**Computed Young's modulus, formation energy and density in crystals that contain rhenium**

The following table gives the Young's modulus, formation energy and density of 6 crystals that contain rhenium. Every value in it was calculated with optB88-vdW in CP2K.

| crystal | structure | Young's modulus (GPa) | formation energy (eV/atom) | density (g/cm³) |
|---|---|---|---|---|
| ReTe2 | P6_3/mmc | 35.0 | 0.2379 | 8.784 |
| ReSeS | R3m | 52.1 | -0.2661 | 8.518 |
| ReTeS | P6_3mc | 58.0 | -0.0509 | 8.846 |
| ReWSe2S2 | P-6m2 | 76.2 | -0.5368 | 8.387 |
| TaReS4 | P-6m2 | 67.6 | -0.9399 | 7.301 |
| ReTeS | R3m | 52.2 | -0.0694 | 8.863 |

Where the Young's modulus is higher, the formation energy is mostly lower. Not every pair fits. For ReTeS (P6_3mc) and ReSeS the Young's modulus is 58.0 GPa and 52.1 GPa, the formation energy -0.0509 eV/atom and -0.2661 eV/atom, so ReTeS (P6_3mc) has the higher formation energy in spite of its higher Young's modulus. The 3 crystals that contain tellurium have a mean Young's modulus of 48.4 GPa, the others one of 65.3 GPa. I find the highest Young's modulus for ReWSe2S2, at 76.2 GPa, and the lowest for ReTe2, at 35.0 GPa.